# A table of maximum zone-centre phonon frequency without LO shift and elastic constant C11 for crystals of space group R3 that contain oxygen

Below you will find 13 crystals of space group R3 that contain oxygen, together with their maximum zone-centre phonon frequency without LO shift and elastic constant C11. These numbers were calculated using MACE 0.3.16 and MACE-MPA-0.

| crystal | max. phonon at Γ, no LO shift (cm⁻¹) | C11 (GPa) |
|---|---|---|
| NaLiNb2O6 | 871.0 | 172.5 |
| Li2TaSbO6 | 805.2 | 227.5 |
| NaHgAs3O6 | 772.4 | 17.7 |
| NiSiBi2O6 | 710.3 | 244.8 |
| Al3GaO6 | 707.7 | 424.2 |
| ZnCdGe2O6 | 648.1 | 277.7 |
| AlGa2InO6 | 647.2 | 335.5 |
| VAlCo2O6 | 624.1 | 10.2 |
| YGa2InO6 | 604.5 | 274.2 |
| Y2GaInO6 | 584.4 | 252.3 |
| La2LuAlO6 | 582.4 | 232.9 |
| Cr3FeO6 | 573.7 | 238.7 |
| Mn2BiSbO6 | 482.3 | 108.8 |

The highest maximum zone-centre phonon frequency without LO shift in this table is that of NaLiNb2O6, 871.0 cm⁻¹, while the lowest is that of Mn2BiSbO6, 482.3 cm⁻¹. For these crystals, the elastic constant C11 and the maximum zone-centre phonon frequency without LO shift do not appear to be related in any clear way. Calculations of this kind do not tell us whether all of these crystals can actually be made, and some exist only on paper.